# Data on crystals that contain indium: mean nearest-neighbour distance and Poisson's ratio

This table gives mean nearest-neighbour distance and Poisson's ratio for 19 crystals that contain indium. They were computed in UPET at the PET-MAD-S 1.6 level.

```
crystal        structure  mean nearest-neighbour distance (Å)  Poisson's ratio
InB5N6              P31m                                1.619            0.214
BeInN             P2_1/c                                1.883            0.237
GaIn2N3            I-4m2                                2.064            0.303
Ga2In4As3N3           Cm                                2.222            0.313
In4AsN3            P-43m                                2.255            0.327
InCuSeS               Pm                                2.377            0.340
In4Cu4Se5S3         Imm2                                2.390            0.340
Al3GaIn2P6          P31m                                2.391            0.269
Al3GaIn2P6            Cm                                2.396            0.270
AlIn3SbAsP2         Ima2                                2.512            0.297
Al2In8SbAs3P6         Pm                                2.538            0.297
AlIn5As5P             Pm                                2.564            0.298
AlIn4Sb2P3           R3m                                2.582            0.299
Ga2In4Sb3As3          C2                                2.586            0.277
Ga3In2BSb6          P3m1                                2.597            0.271
GaIn6Sb2As5          R3m                                2.630            0.298
In2TeS                Cm                                2.640            0.228
In6Se7            P2_1/m                                2.722            0.291
InCuAg2            I-4m2                                2.849            0.408
```

InCuAg2 has the highest Poisson's ratio, 0.408, while InB5N6 has the lowest, 0.214. No clear connection between the mean nearest-neighbour distance and the Poisson's ratio appears in these data. Whether each of these crystals can be made is not shown by such calculations. Some exist only on paper.